# Calculated maximum gap near the Fermi level and distance to the site's neighbours for point defects in crystals that contain selenium

This table collects calculated maximum gap near the Fermi level and distance to the site's neighbours for 12 point defects in crystals that contain selenium. The method throughout is PBEsol, and the program is VASP.

| crystal | crystal structure | defect | max. gap near the Fermi level (eV) | mean distance to neighbours (Å) |
|---|---|---|---|---|
| Zn3SeS2 | P3m1 | 12.5% N | 1.5 | 1.9554 |
| MgZnSe2 | Cm | 12.5% N | 1.7 | 1.9912 |
| CaSeO4 | I4_1/a | In-doped, cell of 24 atoms | 1.0 | 2.3635 |
| Al3CuAs2Se2 | P-4m2 | P-doped, cell of 32 atoms | 1.0 | 2.3801 |
| Ag2SnPbSe4 | I-4 | In-doped, cell of 32 atoms | 0.3 | 2.6064 |
| Sb2Se3 | – | 5.56% As, sheet | 0.6 | 2.7041 |
| ZrSe2 | Pca2_1 | Hf-doped, cell of 24 atoms | 0.5 | 2.7155 |
| Cd4Te3Se | Amm2 | 12.5% Ga | 0.2 | 2.7244 |
| PbSe | rock salt | Ge-doped, cell of 32 atoms | 0.2 | 2.9434 |
| Zn2CdHgTe2Se2 | Pm | 25% Sb | 0.2 | 2.9459 |
| Sb2Te2Se | – | 12.5% As, sheet | 0.7 | 2.9725 |
| HfSe2 | – | I-doped, sheet, cell of 36 atoms | 0.3 | 2.9748 |

As a rule, crystals with a larger maximum gap near the Fermi level have a smaller distance to the site's neighbours, though the tendency is not strict. One exception is Sb2Te2Se with 12.5% As. Its maximum gap near the Fermi level is larger than that of In-doped Ag2SnPbSe4 (0.7 eV against 0.3 eV), yet its distance to the site's neighbours is larger (2.9725 Å against 2.6064 Å). A mean maximum gap near the Fermi level of 1.1 eV is found for the 3 crystals that contain zinc, against 0.5 eV for all other crystals in the table.